For this sheet I ran LDA calculations in SIESTA 5.4.2 on 6 crystals that contain fluorine. The table gives the resulting band gaps. All structures were first relaxed with PBE+D3(BJ), and I used them as they were. I did not calculate the mean atomic mass. It is fixed by the chemical formula alone. Band gaps calculated with LDA are usually smaller than measured ones.

```
crystal    structure  band gap (eV)  mean atomic mass (u)
CdHgAsF        P-6m2            0.0                   102
NbSbAs2F2      P-6m2            0.0                    67
Li2TiWF12       R-3m            2.5                    30
VOF3          P2_1/c            3.2                    25
As3PH16F4         Cm            5.5                    14
AsPH8F2           Cm            5.5                    13
```

The band gap and the mean atomic mass tend to move in opposite directions: where the band gap is larger, the mean atomic mass is mostly lower.